## Computed elastic constant C11 and minimum optical phonon frequency for crystals that contain hafnium

Using SevenNet-0 in SevenNet 0.13.0, we computed the elastic constant C11 and minimum optical phonon frequency of 8 crystals that contain hafnium. The table summarizes what came out. Do not count the mean atomic mass among the computed results. It is fixed by the formula.

| crystal | structure | C11 (GPa) | min. optical phonon at Γ (cm⁻¹) | mean atomic mass (u) |
|---|---|---|---|---|
| ZrHfNb2O8 | I-4 | 281.58 | 33.42 | 49 |
| HfVGe2 | P4/mmm | 149.32 | -90.42 | 94 |
| HfNbFe4 | F-43m | 207.23 | 99.15 | 82 |
| HfCuSb | half-Heusler | 84.04 | 82.60 | 121 |
| SrHfO3 | cubic perovskite | 337.01 | -29.06 | 63 |
| BaHfSO2 | P4/mmm | 267.95 | -77.11 | 76 |
| HfVNiSi2 | I-4m2 | 162.39 | 94.98 | 69 |
| ZrHfVN3 | P3m1 | 301.89 | 43.61 | 60 |

Sorting by elastic constant C11 and by mean atomic mass gives broadly opposite orders, since crystals with a higher elastic constant C11 tend to have a lower mean atomic mass. SrHfO3 and ZrHfNb2O8 go against this tendency. The elastic constant C11 of SrHfO3 (337.01 GPa) is higher than that of ZrHfNb2O8 (281.58 GPa), yet its mean atomic mass (63 u) is higher than the mean atomic mass of ZrHfNb2O8 (49 u). Splitting the table by whether the crystals contain oxygen gives a mean elastic constant C11 of 295.51 GPa for those 3 crystals and 180.97 GPa for the rest. Negative entries in the frequency table are the usual shorthand for imaginary phonon frequencies. Any structure that shows one is not stable in this form.